### Density of states near the Fermi level, density, Fermi velocity and volume per atom for a set of crystals that contain tantalum

Calculations with VASP 6.6.1 at the SG4 level furnish the density of states near the Fermi level, density, Fermi velocity and volume per atom of the 6 crystals that contain tantalum collected in the following table.

```
crystal,DOS within 0.2 eV of the Fermi level (states/eV per atom),density (g/cm³),mean Fermi velocity (×10⁵ m/s),volume per atom (Å³)
TaCuIr2 (P4/mmm),0.19,18.4,5.557,14.20
TaAl2Cu (P4/mmm),0.26,8.5,6.564,14.60
TaGaO2 (R-3m),0.31,9.3,6.952,12.65
TaRuGe (P-6m2),0.49,13.0,5.874,15.07
TaNbW2 (Pmmm),0.71,16.1,6.644,16.52
TaCo2Cu (P4/mmm),0.17,12.6,4.167,11.97
```

At 16.52 Å³, the volume per atom of TaNbW2 is the largest in the table, whereas that of TaCo2Cu, at 11.97 Å³, is the smallest. On the whole, crystals with a larger volume per atom also have a higher density of states near the Fermi level, though the tendency is not without exceptions. Compare TaCuIr2 with TaGaO2: the volume per atom is larger for TaCuIr2 (14.20 Å³, against 12.65 Å³), whereas the density of states near the Fermi level is lower (0.19 states/eV per atom, against 0.31 states/eV per atom).